**Calculated maximum gap near the Fermi level and maximum atomic spin moment of point defects in crystals that contain indium**

For 13 point defects in crystals that contain indium I computed maximum gap near the Fermi level and maximum atomic spin moment at the LDA level in VASP 6.6.1. The table gives the values. The crystal structures were relaxed beforehand with r2SCAN.

| crystal | crystal structure | defect | max. gap near the Fermi level (eV) | max. spin moment of an atom (μB) |
|---|---|---|---|---|
| Sc2AlInO6 | R3 | In vacancy, cell of 39 atoms | 3.61 | 0.5 |
| NbInO4 | P2/c | Cd-doped, cell of 24 atoms | 3.18 | 0.1 |
| TaInO4 | P2/c | Re-doped, cell of 24 atoms | 2.27 | 1.4 |
| ScInSi2O7 | C2 | Sc interstitial, cell of 34 atoms | 2.06 | 0.4 |
| InBO3 | R-3c | B vacancy, cell of 39 atoms | 1.76 | 0.7 |
| ZnAlInO4 | Imma | Cd-doped, cell of 28 atoms | 1.72 | 0.1 |
| ScAl2InS6 | R3 | Hg-doped, cell of 40 atoms | 1.71 | 0.1 |
| InGaZnO4 | R3m | Na-doped, cell of 49 atoms | 1.50 | 0.1 |
| GaInO3 | P6_3/mmc | Hg-doped, cell of 40 atoms | 0.82 | 0.2 |
| In2Si2O7 | Fd-3m | As-doped, cell of 44 atoms | 0.80 | 0.2 |
| AlGa2InAs4 | P-4m2 | Ti-doped, cell of 32 atoms | 0.40 | 0.7 |
| InAgGeSe4 | I-4 | In vacancy, cell of 34 atoms | 0.38 | 0.2 |
| YGaIn2N4 | Cm | Ga vacancy, cell of 31 atoms | 0.35 | 0.5 |

I find the largest maximum gap near the Fermi level for the In vacancy in Sc2AlInO6 (3.61 eV) and the smallest for the Ga vacancy in YGaIn2N4 (0.35 eV). Within this set, the maximum gap near the Fermi level does not follow the maximum atomic spin moment in any recognizable manner. Among the entries, 9 crystals contain oxygen. Their mean maximum gap near the Fermi level comes to 1.97 eV, while the remaining crystals give 0.71 eV.